The table below lists change in volume per atom and distance to the site's neighbours for 18 point defects in crystals that contain silicon, all calculated at the PET-OMat-S level with UPET 0.3.1.

| crystal | crystal structure | defect | change in volume (%) | mean distance to neighbours (Å) |
|---|---|---|---|---|
| ZnAg2SiTe4 | I-4 | I-doped, cell of 40 atoms | 1.102 | 3.05 |
| Si3Ge3Sn2 | P3m1 | 16.7% As | 1.884 | 2.50 |
| HfTaSi | Fmmm | Sn-doped, cell of 36 atoms | 0.942 | 3.15 |
| Si4Ge5Sn3 | P3m1 | 16.7% Al | -1.770 | 2.53 |
| WMoSi4 | Imma | 25% Mn | -1.637 | 2.58 |
| Co3RuSi4 | R3 | 6.25% Al | 0.454 | 2.62 |
| SiGe | zinc blende | 6.25% In | 1.922 | 2.60 |
| Si6GeC5 | Pmm2 | 4.17% Ga | 0.626 | 2.02 |
| Si3Sn | P-4m2 | Ga-doped, +1.6% biaxial strain in the (001) plane, cell of 32 atoms | 0.530 | 2.48 |
| Si7Ge | Cm | P-doped, cell of 32 atoms | -1.121 | 2.37 |
| Mg2Si | antifluorite | N-doped, cell of 24 atoms | -2.952 | 2.75 |
| Si2GeC | R3m | 7.14% Sb | 4.689 | 2.53 |
| Si8Ge3Sn | P3m1 | Al-doped, cell of 36 atoms | 0.809 | 2.46 |
| PdPt3Si4 | Pm | Ni-doped, cell of 32 atoms | -1.187 | 2.62 |
| MoSiC2 | P6_3mc | As-doped, cell of 32 atoms | 3.628 | 2.44 |
| NbNiSi | half-Heusler | 12.5% Co | -0.221 | 2.45 |
| SiSn7 | P-43m | P-doped, cell of 32 atoms | 0.458 | 2.70 |
| ThIrSi3 | I4mm | 6.67% Ga, −2% biaxial strain in the (001) plane | 0.495 | 2.57 |

As far as this table goes, knowing the distance to the site's neighbours says little about the change in volume per atom. Ranked by change in volume per atom, Si2GeC with 7.14% Sb stands at the top with 4.689 % and N-doped Mg2Si at the bottom with -2.952 %.